For 8 crystals of four elements, we calculated the density and elastic constant C33 with PET-OMat-S as implemented in UPET 0.3.1.

| crystal | structure | density (g/cm³) | C33 (GPa) |
|---|---|---|---|
| KSrAl7Ge | P4mm | 2.87 | 100.06 |
| ZnPb2SeS2 | P-3m1 | 7.16 | 92.96 |
| NbAl2Mo3N6 | P3m1 | 7.43 | 535.87 |
| ZnGa6SiN8 | P-42m | 5.64 | 252.69 |
| TaAlCoPt | P4mm | 13.59 | 314.81 |
| La2Pt3Ru3B4 | P6/mmm | 11.79 | 285.23 |
| ZrHf4Ta5Si6 | P3 | 11.21 | 271.22 |
| Zn3CdSeS3 | P3m1 | 4.47 | 118.96 |

In most cases, the crystals with the higher density also have the higher elastic constant C33. ZnPb2SeS2 and Zn3CdSeS3 run against this tendency. ZnPb2SeS2 has the higher density of the two (7.16 g/cm³ against 4.47 g/cm³), yet its elastic constant C33 is lower (92.96 GPa against 118.96 GPa). Of all crystals listed, TaAlCoPt has the highest density (13.59 g/cm³), while KSrAl7Ge has the lowest density (2.87 g/cm³).